### Formation energy, minimum optical phonon frequency and shear modulus calculated for crystals of space group Amm2

For 10 crystals of space group Amm2, we calculated the formation energy, minimum optical phonon frequency and shear modulus with PET-MAD-S 1.6, using UPET. The results are collected in the table below.

| crystal | formation energy (eV/atom) | min. optical phonon at Γ (cm⁻¹) | shear modulus (GPa) |
|---|---|---|---|
| Al11Ga | 0.0375 | 65 | 27.1 |
| GaIn3Sb3P | -0.2463 | 37 | 23.6 |
| Ta2Nb3N5 | -1.3671 | 149 | 211.0 |
| GaIn3Sb3N | -0.0295 | 37 | 22.4 |
| Si5Sn | 0.1006 | 62 | 47.4 |
| MgRu6As2P2 | -0.4326 | 96 | 77.7 |
| AlB3Sb2P2 | 0.1103 | 74 | 73.5 |
| GaIn3Sb3As | -0.2603 | 36 | 22.6 |
| Al4SbAs3 | -0.4938 | 58 | 35.8 |
| TiTa2CN2 | -1.1166 | 169 | 156.6 |

As a rule, though not without exceptions, the crystals with the higher shear moduli also show the higher minimum optical phonon frequencies. An example that departs from the trend is Ta2Nb3N5. Its shear modulus of 211.0 GPa lies above the 156.6 GPa of TiTa2CN2, yet its minimum optical phonon frequency is lower: 149 cm⁻¹ against 169 cm⁻¹.

The shear modulus shows no monotonic trend through the series GaIn3Sb3N 22.4 GPa, GaIn3Sb3P 23.6 GPa, GaIn3Sb3As 22.6 GPa, in which one element moves down its group. Averaged over the 3 crystals that contain nitrogen, the shear modulus is 130.0 GPa. For the remaining crystals, the average is 44.0 GPa.